## Density, net spin moment per atom and mean nearest-neighbour distance of crystals that contain magnesium

The table below holds calculated values of density, net spin moment per atom and mean nearest-neighbour distance for 8 crystals that contain magnesium. All of them come from PBEsol runs in VASP.

```
crystal    structure  density (g/cm³)  net moment per atom (μB)  mean nearest-neighbour distance (Å)
Mg5CoO6         P3m1              3.3                      0.25                               1.9663
Mg5CuO6         Cmmm              4.2                      0.04                               2.0948
MgCdCoO3        P3m1              5.2                      0.51                               2.0055
Mg2Co         P6_222              3.6                      0.32                               2.6123
CaMg9FeCo      P-6m2              2.5                      0.18                               2.7762
Mg2Co3O5        Imm2              4.5                      0.90                               1.9289
MgCu2O3       Cmc2_1              4.8                      0.25                               1.9378
Gd2MgGe2      P4/mbm              7.2                      2.83                               2.7602
```

Mg5CuO6 shows the smallest net spin moment per atom, 0.04 μB, and Gd2MgGe2 the largest, 2.83 μB. The table shows a tendency for the density to increase with the net spin moment per atom. Mg5CoO6 breaks the pattern relative to Mg5CuO6. Its net spin moment per atom is larger (0.25 μB against 0.04 μB), and still its density is lower (3.3 g/cm³ against 4.2 g/cm³).